**Computed values of ionisation energy, electron affinity and band gap for films that contain calcium**

In the table that follows, 10 films that contain calcium are listed together with their ionisation energy, electron affinity and band gap, as calculated with HSE06 in VASP 6.6.1. Prior to these calculations, the structures had been relaxed with PBEsol.

| crystal | crystal structure | film | ionisation energy (eV) | electron affinity (eV) | band gap (eV) |
|---|---|---|---|---|---|
| CaH2(110) | fluorite | 22.8 Å | 3.1 | 1.8 | 1.29 |
| SrCaPBr(110) | P4/mmm | 12.3 Å | 3.7 | 2.5 | 1.18 |
| SrCa2O3(001) | – | 14 Å, Sr at the surface | 3.9 | 1.1 | 2.82 |
| CaTe(110) | rock salt | 15.6 Å | 4.7 | 2.6 | 2.13 |
| CaCdAsBr(11-20) | P-6m2 | 9.6 Å | 4.9 | 2.7 | 2.18 |
| Sr2Ca2H7Br(010) | – | 14 Å, Br at the surface | 6.5 | 2.2 | 4.23 |
| KCaCO3F(11-20) | – | 8 Å, O at the surface | 7.0 | 1.6 | 5.48 |
| CaBr2(001) | Pnnm | 6.5 Å | 7.0 | 1.8 | 5.21 |
| CaTiO3(001) | Pnma | 8.0 Å | 7.1 | 3.3 | 3.83 |
| CaF2(111) | fluorite | 12.5 Å | 9.7 | 1.1 | 8.58 |

The ionisation energy and the band gap are broadly related in the same sense, a higher ionisation energy usually going with a larger band gap. Comparison of CaTiO3(001) with KCaCO3F(11-20) shows a departure from this pattern. The ionisation energy of CaTiO3(001) is higher (7.1 eV compared with 7.0 eV), whereas its band gap is smaller (3.83 eV compared with 5.48 eV).